# Computed net spin moment per atom, work function and surface energy for a set of films with (101) faces

Values of net spin moment per atom, work function and surface energy are given for 9 films with (101) faces. They were obtained from PBE calculations run in GPAW 26.7.0.

| crystal | crystal structure | film | net moment per atom (μB) | work function (eV) | surface energy (J/m²) |
|---|---|---|---|---|---|
| CuRh2(101) | I4/mcm | 3.7 Å | 0.000 | 4.8 | 1.5 |
| SrCo2As2(101) | I4/mmm | 11.3 Å | 0.000 | 4.2 | 0.9 |
| BaMn2P2(101) | I4/mmm | 10.9 Å | 0.772 | 3.8 | 1.1 |
| LaMn2Ge2(101) | I4/mmm | 7.6 Å | 1.040 | 4.3 | 1.3 |
| BaCr2As2(101) | I4/mmm | 11.8 Å | 1.125 | 3.9 | 0.9 |
| CoPt(101) | P4/mmm | 13.1 Å | 1.156 | 5.2 | 1.7 |
| CrSb2(101) | I4/mcm | 4.3 Å | 1.262 | 4.0 | 0.4 |
| MnGa(101) | P4/mmm | 8.7 Å | 1.401 | 4.5 | 1.3 |
| FeNi(101) | P4/mmm | 12.3 Å | 1.665 | 4.9 | 2.2 |

The table shows a broad positive relation between surface energy and work function: a higher surface energy usually accompanies a larger work function. A deviation: BaMn2P2(101) has surface energy 1.1 J/m² and work function 3.8 eV, while CrSb2(101) has surface energy 0.4 J/m² and work function 4.0 eV. Although the surface energy of BaMn2P2(101) is higher, its work function is smaller. Of the crystals listed, FeNi(101) has the highest surface energy (2.2 J/m²) and CrSb2(101) the lowest (0.4 J/m²).